We calculated elastic constant C13, mean nearest-neighbour distance and elastic constant C12 for 11 crystals of three elements with SevenNet-l3i5, using SevenNet, and put the results in the table below.

| crystal | C13 (GPa) | mean nearest-neighbour distance (Å) | C12 (GPa) |
|---|---|---|---|
| BiAsS4 (I4_1/a) | 36.84 | 2.3426 | 43 |
| CdPtCl6 (R-3) | 22.40 | 2.3958 | 19 |
| FeNi4Pt2 (R-3m) | 173.20 | 2.5294 | 211 |
| GeSn2C (R3m) | 16.96 | 2.2862 | 65 |
| SrSbP (P4/nmm) | 15.77 | 2.6747 | 49 |
| TaMo2N3 (P-3m1) | 289.39 | 2.1120 | 909 |
| MgCdO2 (P4/nmm) | 95.61 | 2.1377 | 91 |
| GaSbO4 (P3_121) | 13.25 | 1.8615 | 14 |
| Pt2NCl (P4_2) | 33.76 | 2.0401 | 44 |
| Al6AsN5 (P31m) | 93.13 | 1.9568 | 122 |
| MnFe2Ni9 (P-3m1) | 109.93 | 2.4743 | 137 |

Roughly speaking, crystals with a higher elastic constant C13 tend to have a higher elastic constant C12 too. One exception is BiAsS4 against GeSn2C: BiAsS4 has the higher elastic constant C13 (36.84 GPa versus 16.96 GPa), but its elastic constant C12 is lower, 43 GPa versus 65 GPa. If you split off the 3 crystals that contain nitrogen, their average elastic constant C12 is 358 GPa, compared with 79 GPa for the others. The highest elastic constant C12 in the table belongs to TaMo2N3, at 909 GPa, and the lowest to GaSbO4, at 14 GPa.